Crystals of space group P2/m that contain indium: bulk modulus, formation energy, Poisson's ratio and shear modulus

The following values of the bulk modulus, formation energy, Poisson's ratio and shear modulus refer to 10 crystals of space group P2/m that contain indium and were obtained from SevenNet-l3i5 calculations performed with SevenNet 0.13.0.

\begin{tabular}{lrrrr}
\hline
crystal & bulk modulus (GPa) & formation energy (eV/atom) & Poisson's ratio & shear modulus (GPa) \\
\hline
AlInCu2O4 & 150 & -1.5517 & 0.3427 & 53 \\
GaInAg2O4 & 118 & -1.1225 & 0.3719 & 33 \\
Sc2AlInN4 & 185 & -1.0982 & 0.3047 & 83 \\
YAl2InN4 & 193 & -0.8236 & 0.3032 & 87 \\
YScGaInN4 & 189 & -0.7952 & 0.3417 & 67 \\
YScIn2N4 & 176 & -0.7858 & 0.3040 & 79 \\
Sc2AlIn3N6 & 181 & -0.6364 & 0.2859 & 90 \\
GaInSe2 & 43 & -0.4052 & 0.2968 & 20 \\
GaInTeSe & 33 & -0.3105 & 0.2820 & 17 \\
TaNb2In & 157 & 0.3250 & 0.4040 & 32 \\
\hline
\end{tabular}

At the upper end of the shear modulus values stands Sc2AlIn3N6, with 90 GPa. At the lower end stands GaInTeSe, with 17 GPa. In general, a higher bulk modulus goes together with a higher shear modulus in this set, although the relation is not strict. YScGaInN4 and Sc2AlIn3N6 illustrate that the relation is not strict: YScGaInN4 has the higher bulk modulus of the two (189 GPa against 181 GPa), yet the lower shear modulus (67 GPa against 90 GPa). The 5 crystals that contain nitrogen have a mean shear modulus of 81 GPa, against 31 GPa for the remaining entries.